Crystals of two elements, calculated formation energy, density of states near the Fermi level, degree of spin polarisation near the Fermi level and net spin moment per atom

This table holds calculated formation energy, density of states near the Fermi level, degree of spin polarisation near the Fermi level and net spin moment per atom for 6 crystals of two elements. The method is PBEsol, and the program is Quantum ESPRESSO.

```
crystal,structure,formation energy (eV/atom),DOS within 0.2 eV of the Fermi level (states/eV per atom),degree of spin polarisation (%),net moment per atom (μB)
FeSi,zinc blende,0.7721,1.527,71.2,0.51
CoRu,CsCl type,0.3770,1.741,50.6,0.83
MnSi,P6_3/mmc,0.2820,0.888,23.7,1.08
CoCu,P4/nmm,0.1011,0.940,60.6,0.75
Co3Pd,R-3m,0.0983,1.093,70.6,1.36
FeCo,Pmm2,0.0052,0.880,64.0,2.17
```

Of all entries, FeSi has the highest formation energy (0.7721 eV/atom) and FeCo the lowest (0.0052 eV/atom). The net spin moment per atom is mostly smaller where the formation energy is higher. Compare CoRu with CoCu. With 0.3770 eV/atom, CoRu has the higher formation energy (against 0.1011 eV/atom), yet its net spin moment per atom of 0.83 μB is larger than the 0.75 μB of CoCu.